Calculated formation energy, transverse speed of sound and estimated Vickers hardness for crystals that contain phosphorus

We ran PET-OMAD-S calculations in UPET 0.3.1 for 10 crystals that contain phosphorus, and the table shows the resulting formation energy, transverse speed of sound and estimated Vickers hardness.

```
crystal        structure  formation energy (eV/atom)  transverse speed of sound (km/s)  estimated Vickers hardness (GPa)
AlGaIn4P6             P1                       -0.28                             2.759                              5.00
In5Sb2P3            Imm2                       -0.12                             2.135                              3.63
Al4Sb3P             Amm2                       -0.18                             2.701                              4.32
In8AsP7               Cm                       -0.10                             2.306                              3.90
Ga4In2SbAs3P2         P1                       -0.25                             2.471                              4.79
Al3As2P               Cm                       -0.47                             3.382                              5.68
Ga2BP3                Cc                       -0.32                             3.982                              9.64
Ga5InAs4P2            Pm                       -0.30                             2.676                              5.44
Ga3InAs2P2            Pm                       -0.29                             2.716                              5.46
AlGa3Sb3P             Pm                       -0.15                             2.391                              4.30
```

- Crystals with a higher transverse speed of sound tend to have a higher estimated Vickers hardness as well, though not in every case.
- An example that goes the other way: the transverse speed of sound of AlGaIn4P6 (2.759 km/s) is higher than that of Ga5InAs4P2 (2.676 km/s), and still AlGaIn4P6 has a lower estimated Vickers hardness, 5.00 GPa compared with 5.44 GPa.
- If you sort by transverse speed of sound, Ga2BP3 comes out on top with 3.982 km/s, while In5Sb2P3 sits at the bottom with 2.135 km/s.

Calculations of this kind do not show whether all of these crystals can actually be made, and some of them exist only on paper.